For 6 point defects in crystals that contain oxygen, the maximum atomic spin moment and gap between filled and empty levels given here come from r2SCAN calculations run in the unnamed plane-wave code. Structures used here come from an earlier relaxation with r2SCAN+rVV10.

```
crystal  crystal structure                                     defect  max. spin moment of an atom (μB)  gap between filled and empty levels (eV)
MgO              rock salt               Mg vacancy, cell of 53 atoms                             0.200                                      0.00
CrO3                  Ama2  O vacancy (site 3 of 3), cell of 31 atoms                             0.673                                      0.10
CuSiO3                Pmma                 Sn-doped, cell of 30 atoms                             0.719                                      1.17
MoO3                  Pnma                                     25% Mn                             0.854                                      0.14
HgO                 P3_221                 Ni-doped, cell of 24 atoms                             1.615                                      0.74
NiIClO8                 R3                  N-doped, cell of 33 atoms                             1.664                                      1.21
```

Among these crystals, the largest maximum atomic spin moment belongs to N-doped NiIClO8 and the smallest maximum atomic spin moment to the Mg vacancy in MgO. As a rule, though not strictly, maximum atomic spin moments and gaps between filled and empty levels rise together in this table. Compare MoO3 with 25% Mn with Sn-doped CuSiO3: the maximum atomic spin moment is 0.854 μB against 0.719 μB, while the gap between filled and empty levels is 0.14 eV against 1.17 eV, so the gap between filled and empty levels of MoO3 with 25% Mn is smaller despite its larger maximum atomic spin moment.